Calculations with PBEsol, carried out in VASP 6.6.1, provide the surface energy, mean nearest-neighbour distance and work function of the 17 films with (110) faces listed in the table below.

```json
[
  {"crystal": "Sr(110)", "crystal structure": "bcc", "film": "6.6 Å", "surface energy (J/m²)": 0.39, "mean nearest-neighbour distance (Å)": 3.900, "work function (eV)": 2.473},
  {"crystal": "In(110)", "crystal structure": "bcc", "film": "10.5 Å", "surface energy (J/m²)": 0.39, "mean nearest-neighbour distance (Å)": 3.180, "work function (eV)": 3.798},
  {"crystal": "AuSn4(110)", "crystal structure": "Ccce", "film": "5.7 Å", "surface energy (J/m²)": 0.48, "mean nearest-neighbour distance (Å)": 2.765, "work function (eV)": 4.312},
  {"crystal": "SnSb(110)", "crystal structure": "P4/mmm", "film": "8.7 Å", "surface energy (J/m²)": 0.55, "mean nearest-neighbour distance (Å)": 2.904, "work function (eV)": 3.931},
  {"crystal": "LiPd2Bi(110)", "crystal structure": "Heusler", "film": "9.1 Å", "surface energy (J/m²)": 0.68, "mean nearest-neighbour distance (Å)": 2.670, "work function (eV)": 4.032},
  {"crystal": "Sn(110)", "crystal structure": "I4_1/amd", "film": "6.2 Å", "surface energy (J/m²)": 0.74, "mean nearest-neighbour distance (Å)": 2.973, "work function (eV)": 4.173},
  {"crystal": "AlCu2Ag2(110)", "crystal structure": "I4mm", "film": "8.4 Å", "surface energy (J/m²)": 1.27, "mean nearest-neighbour distance (Å)": 2.532, "work function (eV)": 4.631},
  {"crystal": "Si(110)", "crystal structure": "I4_1/amd", "film": "21.9 Å", "surface energy (J/m²)": 1.34, "mean nearest-neighbour distance (Å)": 2.462, "work function (eV)": 4.798},
  {"crystal": "AlNi(110)", "crystal structure": "CsCl type", "film": "12.1 Å", "surface energy (J/m²)": 1.80, "mean nearest-neighbour distance (Å)": 2.448, "work function (eV)": 4.846},
  {"crystal": "MnCoNiPt(110)", "crystal structure": "Pmm2", "film": "8.5 Å", "surface energy (J/m²)": 2.05, "mean nearest-neighbour distance (Å)": 2.463, "work function (eV)": 5.014},
  {"crystal": "NiCu(110)", "crystal structure": "CsCl type", "film": "5.9 Å", "surface energy (J/m²)": 2.12, "mean nearest-neighbour distance (Å)": 2.391, "work function (eV)": 5.147},
  {"crystal": "Al2RhIr(110)", "crystal structure": "P4/mmm", "film": "8.4 Å", "surface energy (J/m²)": 2.15, "mean nearest-neighbour distance (Å)": 2.534, "work function (eV)": 5.040},
  {"crystal": "TiMo(110)", "crystal structure": "CsCl type", "film": "8.8 Å", "surface energy (J/m²)": 2.26, "mean nearest-neighbour distance (Å)": 2.623, "work function (eV)": 4.636},
  {"crystal": "FeNi2(110)", "crystal structure": "Pmmm", "film": "8.1 Å", "surface energy (J/m²)": 2.35, "mean nearest-neighbour distance (Å)": 2.423, "work function (eV)": 5.095},
  {"crystal": "BeNi(110)", "crystal structure": "CsCl type", "film": "11.0 Å", "surface energy (J/m²)": 2.59, "mean nearest-neighbour distance (Å)": 2.216, "work function (eV)": 5.272},
  {"crystal": "Nb2PtRu(110)", "crystal structure": "P4/mmm", "film": "8.1 Å", "surface energy (J/m²)": 2.64, "mean nearest-neighbour distance (Å)": 2.657, "work function (eV)": 4.617},
  {"crystal": "NbC(110)", "crystal structure": "rock salt", "film": "6.3 Å", "surface energy (J/m²)": 3.38, "mean nearest-neighbour distance (Å)": 2.114, "work function (eV)": 4.049}
]
```

As a general tendency, rather than a rule, the crystals with a larger mean nearest-neighbour distance are those with a smaller work function. Al2RhIr(110) departs from this tendency: its mean nearest-neighbour distance is larger than that of NbC(110) (2.534 Å against 2.114 Å), yet its work function is larger (5.040 eV against 4.049 eV). The 5 crystals that contain nickel have a mean work function of 5.075 eV, against 4.208 eV for the remaining crystals. The work function ranges from 2.473 eV for Sr(110) to 5.272 eV for BeNi(110).